Mean nearest-neighbour distance and surface energy of films that contain silicon

We calculated the mean nearest-neighbour distance and surface energy for 11 films that contain silicon, using PET-MAD-S 1.6 in UPET, and collected the results in the table that follows.

| crystal | crystal structure | film | mean nearest-neighbour distance (Å) | surface energy (J/m²) |
|---|---|---|---|---|
| HfSi(100) | Pnma | 13.8 Å | 2.544 | 2.7 |
| TiTaSi4(110) | F222 | 6.2 Å | 2.474 | 2.7 |
| NbWSi4(010) | P2_1/m | 4.6 Å | 2.530 | 2.2 |
| WMoSi4(010) | Cmmm | 3.9 Å | 2.499 | 2.1 |
| VW2Si4Ge2(010) | Fmmm | 4.0 Å | 2.513 | 1.8 |
| MgSiO3(100) | Pnma | 9.9 Å | 1.784 | 1.6 |
| PtSi(100) | Pnma | 5.6 Å | 2.367 | 1.5 |
| SiO2(110) | rutile | 8.9 Å | 1.730 | 1.5 |
| ZnSiN2(11-20) | P3m1 | 6.1 Å | 1.744 | 1.2 |
| Si2GeC(110) | Pmc2_1 | 12.0 Å | 1.991 | 0.9 |
| Pd2SiGe(100) | P2_1 | 14.8 Å | 2.466 | 0.7 |

- The surface energy and the mean nearest-neighbour distance go the same way on the whole, in that the higher the one, the larger the other, as a rule rather than without fail.
- An exception is SiO2(110): its surface energy is higher than that of Pd2SiGe(100) (1.5 J/m² against 0.7 J/m²), yet its mean nearest-neighbour distance is smaller (1.730 Å against 2.466 Å).
- Of the crystals here, 3 contain germanium. Their mean surface energy is 1.1 J/m², against 1.9 J/m² for the others.